Gap between filled and empty levels and maximum atomic spin moment of point defects in crystals that contain oxygen

For 18 point defects in crystals that contain oxygen, the gap between filled and empty levels and maximum atomic spin moment were calculated with HSE06 in VASP. The results are listed in the table below. The structures used here come from an earlier relaxation with r2SCAN.

<table>
<tr><th>crystal</th><th>crystal structure</th><th>defect</th><th>gap between filled and empty levels (eV)</th><th>max. spin moment of an atom (μB)</th></tr>
<tr><td>Tl2O</td><td>–</td><td>O vacancy, sheet, cell of 35 atoms</td><td>0.266</td><td>0.0</td></tr>
<tr><td>Sc2Si2O7</td><td>Fd-3m</td><td>Cd-doped, cell of 44 atoms</td><td>0.000</td><td>0.1</td></tr>
<tr><td>MgZnO2</td><td>R-3m</td><td>Li-doped, cell of 32 atoms</td><td>0.000</td><td>0.2</td></tr>
<tr><td>CaWO4</td><td>I4_1/a</td><td>Nb-doped, cell of 24 atoms</td><td>0.457</td><td>0.3</td></tr>
<tr><td>HfO2</td><td>Pca2_1</td><td>25% Y</td><td>0.000</td><td>0.3</td></tr>
<tr><td>BeO</td><td>wurtzite</td><td>4.17% P</td><td>1.129</td><td>0.3</td></tr>
<tr><td>SrSnO3</td><td>Imma</td><td>16.7% P</td><td>0.140</td><td>0.4</td></tr>
<tr><td>MgTiO3</td><td>R-3</td><td>16.7% P</td><td>1.530</td><td>0.4</td></tr>
<tr><td>Li2SiO3</td><td>Cmc2_1</td><td>Al-doped, cell of 36 atoms</td><td>1.536</td><td>0.4</td></tr>
<tr><td>In2O3</td><td>R-3c</td><td>25% Li</td><td>0.386</td><td>0.4</td></tr>
<tr><td>BSbO4</td><td>I-4</td><td>B vacancy, cell of 23 atoms</td><td>0.938</td><td>0.6</td></tr>
<tr><td>Sc3Al3WO12</td><td>R3</td><td>O interstitial, cell of 39 atoms</td><td>0.227</td><td>0.8</td></tr>
<tr><td>LaAlO3</td><td>R-3c</td><td>25% Ru</td><td>1.868</td><td>0.8</td></tr>
<tr><td>MgVO3</td><td>Cmcm</td><td>Bi-doped, cell of 40 atoms</td><td>2.752</td><td>1.0</td></tr>
<tr><td>GeNi2O4</td><td>spinel</td><td>Pd-doped, cell of 28 atoms</td><td>2.392</td><td>1.7</td></tr>
<tr><td>ZnGa2O4</td><td>spinel</td><td>Ni-doped, cell of 28 atoms</td><td>3.188</td><td>1.7</td></tr>
<tr><td>PbTiO3</td><td>P4mm</td><td>Mn-doped, cell of 40 atoms</td><td>2.130</td><td>2.9</td></tr>
<tr><td>Ba2NbFeO6</td><td>Fm-3m</td><td>Ta-doped, cell of 40 atoms</td><td>2.682</td><td>4.2</td></tr>
</table>

Crystals with a larger maximum atomic spin moment tend to have a larger gap between filled and empty levels. Compare the O interstitial in Sc3Al3WO12 (maximum atomic spin moment 0.8 μB, gap between filled and empty levels 0.227 eV) with BeO with 4.17% P (maximum atomic spin moment 0.3 μB, gap between filled and empty levels 1.129 eV). The maximum atomic spin moment is larger for the O interstitial in Sc3Al3WO12, but the gap between filled and empty levels is smaller, contrary to the tendency. Likewise, HfO2 with 25% Y has a larger maximum atomic spin moment than the O vacancy in Tl2O (0.3 μB versus 0.0 μB), while the gap between filled and empty levels of HfO2 with 25% Y is smaller (0.000 eV versus 0.266 eV).